Calculated maximum instantaneous d-shell moment, Sommerfeld coefficient and quasiparticle mass enhancement of crystals that contain nickel

Calculated values of maximum instantaneous d-shell moment, Sommerfeld coefficient and quasiparticle mass enhancement for 12 crystals that contain nickel follow. Method: PBEsol+DMFT. Program: w2dynamics 1.1.5 on the bands of Quantum ESPRESSO 7.5. The crystal structures were relaxed beforehand with PBEsol. The calculations assume a paramagnet at 600 K.

\begin{tabular}{lrrr}
\hline
crystal & max. instantaneous moment of a d shell (μB) & Sommerfeld coefficient γ (mJ/(K²·mol of atoms)) & mass enhancement \\
\hline
CoNi3Ag4 (R3m) & 1.9 & 17.5 & 3.6 \\
NiAu (R-3m) & 1.0 & 11.6 & 3.1 \\
Mn2FeNi (P2/m) & 2.5 & 11.2 & 2.6 \\
Co4Ni (C2/m) & 1.6 & 13.0 & 2.1 \\
Co2NiIr (P4/mmm) & 1.6 & 11.2 & 1.9 \\
SrVNiAs2 (I-4m2) & 2.1 & 7.0 & 1.9 \\
AlCoNiIr (Pmmm) & 1.6 & 5.5 & 1.8 \\
NiS (rock salt) & 1.1 & 2.1 & 1.5 \\
Ga2CoNi (P4/mmm) & 1.4 & 1.5 & 1.4 \\
NiSe2 (Pa-3) & 1.1 & 2.1 & 1.3 \\
Ba2NiPtSe6 (P-3m1) & 1.1 & 0.7 & 1.1 \\
SrNiWAs2 (I-4m2) & 1.0 & 1.8 & 1.1 \\
\hline
\end{tabular}

In most cases, the quasiparticle mass enhancement is larger where the Sommerfeld coefficient is larger. Co4Ni runs against this: its Sommerfeld coefficient is larger than that of NiAu (13.0 mJ/(K²·mol of atoms) against 11.6 mJ/(K²·mol of atoms)), yet its quasiparticle mass enhancement is smaller (2.1 against 3.1). Range of the Sommerfeld coefficient: from 0.7 mJ/(K²·mol of atoms) for Ba2NiPtSe6 to 17.5 mJ/(K²·mol of atoms) for CoNi3Ag4.